This table reports the minimum direct gaps of 10 crystals that contain silicon, calculated with G0W0@PBE using VASP 6.6.1. Prior to computing the properties, each structure was relaxed with LDA. No calculation is involved in the mean atomic mass, which follows from the composition given by the formula.

| crystal | structure | mean atomic mass (u) | minimum direct gap (eV) |
|---|---|---|---|
| SiO2 | P3_221 | 20.0 | 9.35 |
| SiO2 | P3_121 | 20.0 | 9.35 |
| MgSiO3 | R-3 | 20.1 | 9.26 |
| Si3SnO8 | C2 | 27.6 | 6.62 |
| HfSi3O8 | C2/m | 32.6 | 5.71 |
| SnSiO4 | I4_1md | 35.1 | 4.72 |
| Si3SnC4 | P-43m | 31.4 | 2.50 |
| TiSi3C4 | P3m1 | 22.5 | 1.74 |
| SiGe | Pmm2 | 50.4 | 1.03 |
| Si3Sn | P-4m2 | 50.7 | 0.92 |

There is a general tendency for the mean atomic mass to be lower where the minimum direct gap is larger. Compared with TiSi3C4, HfSi3O8 has a larger minimum direct gap (5.71 eV vs. 1.74 eV) and still a higher mean atomic mass (32.6 u vs. 22.5 u), contrary to the trend. Averaged over the 6 entries that contain oxygen, the minimum direct gap is 7.50 eV, whereas the remaining crystals average 1.55 eV.